Calculations with PBE in CP2K provide the mean nearest-neighbour distance, density of states near the Fermi level and surface energy of the 8 films with (11-20) faces shown in the table below.

```
crystal	crystal structure	film	mean nearest-neighbour distance (Å)	DOS within 0.2 eV of the Fermi level (states/eV per atom)	surface energy (J/m²)
TaNbC(11-20)	P3m1	6.2 Å	2.1126	0.92	3.3
Nb2N(11-20)	P-31m	5.2 Å	2.0891	0.89	2.8
Ti2InC(11-20)	P6_3/mmc	4.7 Å	2.2683	0.88	2.1
TiCuO2(11-20)	R-3m	5.8 Å	1.9211	0.72	1.0
Ca2N(11-20)	R-3m	9.0 Å	2.3045	0.31	0.8
SrAlGe(11-20)	P-6m2	8.7 Å	2.8021	0.51	0.8
Ni2SeS(11-20)	P-6m2	5.4 Å	2.2912	0.80	0.5
PdSe(11-20)	NiAs type	3.9 Å	2.5261	1.08	0.4
```

In these data, knowledge of the density of states near the Fermi level gives little indication of the mean nearest-neighbour distance. PdSe(11-20) stands at the upper end of the range, with a density of states near the Fermi level of 1.08 states/eV per atom, and Ca2N(11-20) at the lower end, with 0.31 states/eV per atom.